# Calculated Fermi velocity, band gap, lattice parameter a and density of states near the Fermi level of crystals with the zinc-blende structure

Using VASP with SCAN, we calculated the Fermi velocity, band gap, lattice parameter a and density of states near the Fermi level of 6 crystals with the zinc-blende structure. Here are the numbers.

```
crystal,mean Fermi velocity (×10⁵ m/s),band gap (eV),a (Å),DOS within 0.2 eV of the Fermi level (states/eV per atom)
SnSb,4.78,0.0,6.80,1.0
YSe,5.67,0.0,6.36,0.5
AuS,5.90,0.0,5.56,0.7
ZnN,4.70,0.0,4.52,0.7
NiN,5.12,0.0,4.28,0.9
CoN,4.95,0.0,4.21,0.7
```

The largest lattice parameter a in the table belongs to SnSb (6.80 Å), and the smallest to CoN (4.21 Å). Comparing the lattice parameter a with the density of states near the Fermi level across the table shows no clear pattern. The 3 crystals that contain nitrogen have a mean lattice parameter a of 4.34 Å, compared with 6.24 Å for the others.